## Calculated elastic constant C13, electron–phonon coupling constant, c-axis phonon-limited resistivity at 300 K and Fermi velocity for crystals that contain vanadium

Below are the elastic constant C13, electron–phonon coupling constant, c-axis phonon-limited resistivity at 300 K and Fermi velocity of 10 crystals that contain vanadium. None of these values is measured: each was calculated with PBEsol, using the unnamed plane-wave code.

```
crystal  structure  C13 (GPa)  electron–phonon coupling λ  c-axis phonon-limited resistivity at 300 K (μΩ cm)  mean Fermi velocity (×10⁵ m/s)
HfVB2       P4/mmm      65.00                       0.323                                                 9.4                             6.2
ZrVB2       P4/mmm      67.18                       0.332                                                 9.7                             6.2
TiVB2       P4/mmm      69.27                       0.296                                                 7.4                             5.9
VSi2        I4/mmm      93.27                       0.235                                                12.4                             5.1
V2AlC          R3m     106.08                       0.273                                                55.6                             3.2
ZrVC           R3m     124.24                       0.501                                                29.5                             3.1
V3Mo        P4/mmm     167.15                       1.015                                                17.9                             3.8
VWPC           R3m     185.14                       0.630                                                53.5                             3.5
TaVC2         R-3m     189.08                       0.770                                                33.4                             5.0
VWN            R3m     242.37                       0.550                                                27.6                             3.5
```

The elastic constant C13 ranges from 65.00 GPa for HfVB2 to 242.37 GPa for VWN. The c-axis phonon-limited resistivity at 300 K and the elastic constant C13 broadly move together. A crystal with a higher c-axis phonon-limited resistivity at 300 K will usually have a higher elastic constant C13, though not always. Compare V2AlC with VWN: V2AlC has the higher c-axis phonon-limited resistivity at 300 K (55.6 μΩ cm against 27.6 μΩ cm) but the lower elastic constant C13 (106.08 GPa against 242.37 GPa).